## Table of volume per atom and density for crystals of space group P4/mmm

This table collects calculated values of volume per atom and density for 12 crystals of space group P4/mmm. The calculations used LDA as implemented in VASP. The formula alone fixes the mean atomic mass listed in the table.

| crystal | volume per atom (Å³) | density (g/cm³) | mean atomic mass (u) |
|---|---|---|---|
| HgPt | 16.9 | 19.4 | 197.84 |
| CdPt | 16.1 | 15.9 | 153.75 |
| ZnPt | 13.7 | 15.8 | 130.23 |
| CdPd | 16.1 | 11.3 | 109.41 |
| TaN | 12.9 | 12.5 | 97.48 |
| Ta2CN | 10.6 | 15.3 | 96.98 |
| TiNb | 16.7 | 7.0 | 70.39 |
| Ga2Cu | 14.6 | 7.7 | 67.66 |
| NaLaS2 | 23.5 | 4.0 | 56.51 |
| ZrB | 16.2 | 5.2 | 51.02 |
| TiAl | 15.3 | 4.1 | 37.42 |
| NaSc | 25.6 | 2.2 | 33.97 |

Where the mean atomic mass is higher, the density is usually higher too. CdPd and Ta2CN form an exception. The mean atomic mass of CdPd (109.41 u) is higher than that of Ta2CN (96.98 u). Even so, the density of CdPd (11.3 g/cm³) is lower than that of Ta2CN (15.3 g/cm³).

The lower density of CdPd compared with Ta2CN comes from the room its atoms occupy. Its volume per atom is 16.1 Å³, against 10.6 Å³ for Ta2CN. This outweighs the heavier atoms of CdPd. A mean density of 17.0 g/cm³ holds for the 3 crystals that contain platinum. The rest have a mean of 7.7 g/cm³.